**Electron affinity, maximum atomic spin moment and band gap of sheets that contain cadmium**

I calculated the electron affinity, maximum atomic spin moment and band gap of 7 sheets that contain cadmium with PBEsol, using VASP, and collected the results in the following table.

| crystal | electron affinity (eV) | max. spin moment of an atom (μB) | band gap (eV) |
|---|---|---|---|
| CdNi2Br6 | 5.22 | 1.340 | 0.8 |
| CdNi2Cl6 | 5.46 | 1.418 | 1.1 |
| CdNiCl4 | 5.58 | 1.431 | 1.2 |
| MnCdBr4 | 4.42 | 4.400 | 1.6 |
| MnCdBr3Cl | 4.39 | 4.411 | 1.7 |
| MnCdBr2Cl2 | 4.38 | 4.424 | 1.8 |
| MnCdCl4 | 4.40 | 4.430 | 1.9 |

I found that a larger electron affinity usually went together with a smaller band gap. The trend was broken by CdNiCl4 and CdNi2Br6: although the electron affinity of CdNiCl4 (5.58 eV) was larger than that of CdNi2Br6 (5.22 eV), its band gap (1.2 eV) was larger than that of CdNi2Br6 (0.8 eV). CdNiCl4 came out with the largest electron affinity, 5.58 eV, and MnCdBr2Cl2 with the smallest electron affinity, 4.38 eV.